Values of volume per atom and band gap for a set of crystals of space group P-3m1 that contain oxygen

The table lists volume per atom and band gap for 11 crystals of space group P-3m1 that contain oxygen. I calculated every value with PBE, running GPAW 26.7.0.

| crystal | volume per atom (Å³) | band gap (eV) |
|---|---|---|
| SiGeO4 | 19.614 | 3.652 |
| Ba2MnSnO6 | 15.798 | 1.652 |
| Bi2O3 | 15.754 | 1.107 |
| Sb2O3 | 14.444 | 0.426 |
| Ba2MnCrO6 | 13.867 | 0.000 |
| Ti2SnPb3O9 | 13.078 | 2.278 |
| As2O3 | 11.914 | 0.822 |
| Zr2NbO6 | 10.833 | 0.000 |
| HfTa2O6 | 10.561 | 0.000 |
| ScAl3O6 | 10.023 | 4.085 |
| Mg2ZnO3 | 9.789 | 2.928 |

As far as this table goes, knowing the volume per atom tells you little about the band gap. The series As2O3 0.822 eV, Sb2O3 0.426 eV, Bi2O3 1.107 eV replaces one element by the next one down its group, and the band gap goes up at some steps and down at others. As usual for PBE, expect these band gaps to be smaller than measured ones.